Comparison of crystals of space group P-6m2 that contain phosphorus by density, density of states near the Fermi level, mean nearest-neighbour distance and formation energy

The density, density of states near the Fermi level, mean nearest-neighbour distance and formation energy of 9 crystals of space group P-6m2 that contain phosphorus follow, all computed in VASP with rev-vdW-DF2.

```
crystal   density (g/cm³)  DOS within 0.2 eV of the Fermi level (states/eV per atom)  mean nearest-neighbour distance (Å)  formation energy (eV/atom)
WMoP2Br2            7.448                                                        1.0                                2.551                     -0.0495
WPF                 8.642                                                        0.9                                2.417                     -0.4341
WPBr                8.871                                                        0.9                                2.559                      0.0951
VWP2Cl2             6.104                                                        0.7                                2.490                     -0.0979
WMoP2Cl2            6.590                                                        0.7                                2.508                     -0.0929
WPCl                7.920                                                        0.7                                2.515                     -0.0382
WPI                 9.292                                                        0.7                                2.631                      0.2193
Nb2P3               5.526                                                        0.6                                2.372                     -0.7428
Ta2P3               8.988                                                        0.6                                2.371                     -0.6612
```

Crystals with a higher formation energy tend to have a larger mean nearest-neighbour distance as well. Compare WPCl with WMoP2Br2: the formation energy of WPCl is higher at -0.0382 eV/atom (against -0.0495 eV/atom), but its mean nearest-neighbour distance of 2.515 Å is smaller than the 2.551 Å of WMoP2Br2. Replacing one element by the next one down its group raises the mean nearest-neighbour distance each time: WPF 2.417 Å, WPCl 2.515 Å, WPBr 2.559 Å, WPI 2.631 Å.